### Elastic constant C13 and bulk modulus for crystals of space group P-4m2

Calculated values of elastic constant C13 and bulk modulus follow for 14 crystals of space group P-4m2. Method: SevenNet-0. Program: SevenNet.

| crystal | C13 (GPa) | bulk modulus (GPa) |
|---|---|---|
| Ca2MnFeSi2 | 25.63 | 30.7 |
| CuPTe2 | 40.69 | 39.2 |
| SiSn3 | 40.37 | 48.1 |
| Mg2SeS | 42.13 | 49.3 |
| In2AsP | 37.57 | 50.2 |
| MgCdS2 | 46.95 | 53.9 |
| Ga2AsP | 53.30 | 68.1 |
| InBP2 | 86.34 | 77.5 |
| Al2AsP | 66.41 | 82.7 |
| Si7C | 83.05 | 99.2 |
| Zr3HfS8 | 79.83 | 116.1 |
| B2SbAs | 98.37 | 122.1 |
| B2AsP | 119.20 | 145.1 |
| Zr2HfMoO8 | 71.09 | 171.3 |

- Of the crystals listed, B2AsP has the highest elastic constant C13 (119.20 GPa). The lowest belongs to Ca2MnFeSi2 (25.63 GPa).
- Crystals with a higher bulk modulus mostly have a higher elastic constant C13 as well.
- Not every pair follows the tendency. Zr2HfMoO8 has a higher bulk modulus than InBP2 (171.3 GPa and 77.5 GPa), but its elastic constant C13 is lower (71.09 GPa and 86.34 GPa).
- The elastic constant C13 decreases step by step in B2AsP 119.20 GPa, Al2AsP 66.41 GPa, Ga2AsP 53.30 GPa, In2AsP 37.57 GPa, a series in which one element descends one group.